Point defects in crystals that contain zirconium and their maximum shift of a host atom, outward shift of the neighbours and defect formation energy

This table contains 15 point defects in crystals that contain zirconium. Their maximum shift of a host atom, outward shift of the neighbours and defect formation energy were computed with MACE-MPA-0 in MACE.

| crystal | crystal structure | defect | max. shift of a host atom (Å) | mean outward shift of neighbours (Å) | defect formation energy (eV) |
|---|---|---|---|---|---|
| ZrTa7C8 | I4/mmm | Ta vacancy (site 2 of 3), cell of 31 atoms | 0.065 | 0.0 | 4.23 |
| ZrHf3N4 | Cmmm | Hf vacancy (site 1 of 2), cell of 31 atoms | 0.098 | 0.1 | 2.21 |
| Zr2HfTiSi8 | Cm | Si vacancy (site 7 of 8), cell of 35 atoms | 0.107 | 0.0 | 1.85 |
| MgZrCu2C2 | P4/mmm | Cu vacancy, cell of 23 atoms | 0.095 | 0.0 | 1.43 |
| Ba2ZrTiO6 | Fm-3m | Ti-on-Zr antisite, cell of 40 atoms | 0.182 | -0.1 | 0.69 |
| ZrCoBi | half-Heusler | Bi vacancy, cell of 23 atoms | 0.144 | 0.0 | 3.68 |
| ZrHf6InN8 | Fm-3m | Zr-on-Hf antisite, cell of 32 atoms | 0.048 | 0.0 | 0.08 |
| Zr2Hf2NbN5 | R3m | N vacancy (next to 3 Hf and 3 Nb), cell of 39 atoms | 0.123 | 0.0 | 2.07 |
| ZrHf2TiO8 | I-4 | Hf-on-Ti antisite, cell of 48 atoms | 0.125 | 0.1 | -1.20 |
| ZrPI | – | Zr-on-I antisite, sheet, cell of 36 atoms | 1.046 | 0.3 | 3.88 |
| ZrTiN2 | R-3m | Zr vacancy, cell of 31 atoms | 0.099 | 0.0 | 3.17 |
| Zr2Hf2C3N | R-3m | N vacancy, cell of 31 atoms | 0.054 | 0.1 | 3.60 |
| Zr2CN | R-3m | C vacancy, cell of 27 atoms | 0.095 | 0.1 | 1.77 |
| Zr3HfN4 | Pm-3m | Hf-on-Zr antisite, cell of 32 atoms | 0.050 | 0.0 | -0.21 |
| ZrHfCN | R3m | N vacancy, cell of 27 atoms | 0.082 | 0.1 | 3.49 |

Among the crystals listed, the Zr-on-I antisite in ZrPI has the largest maximum shift of a host atom, at 1.046 Å, and the Zr-on-Hf antisite in ZrHf6InN8 the smallest, at 0.048 Å. The defect formation energy shows no clear dependence on the maximum shift of a host atom among these crystals. Neutral defects are assumed throughout, and their energies are referred to the pure elements, with which atoms are exchanged.